The following table gives calculated values of basal-plane thermal expansion coefficient at 300 K and Grüneisen parameter for 10 crystals that contain copper. All calculations used PET-OMAD-S and were run in UPET.

| crystal | structure | basal-plane thermal expansion coefficient at 300 K (×10⁻⁶/K) | Grüneisen parameter at 300 K |
|---|---|---|---|
| CuIr | WC type | 7.97 | 2.42 |
| TiAlCu | P3m1 | 25.12 | 2.13 |
| NiCu | R-3m | 12.34 | 2.05 |
| CuPtSb2 | P-3m1 | 18.31 | 2.02 |
| AlNiCu | P3m1 | 14.06 | 1.96 |
| CuW | P4/nmm | 6.23 | 1.92 |
| Al2CuPt | P-6m2 | 12.17 | 1.86 |
| ScCuS2 | P3m1 | 11.36 | 1.73 |
| BaSrCu4O4 | I-4m2 | 57.51 | 1.59 |
| GaCuO2 | P6_3/mmc | 11.20 | 1.11 |

Plotting the Grüneisen parameter against the basal-plane thermal expansion coefficient at 300 K for these entries gives no recognizable trend. With basal-plane thermal expansion coefficient at 300 K values of 11.36 ×10⁻⁶/K and 11.20 ×10⁻⁶/K, ScCuS2 and GaCuO2 are almost equal in this respect. Their Grüneisen parameters, 1.73 and 1.11, differ clearly.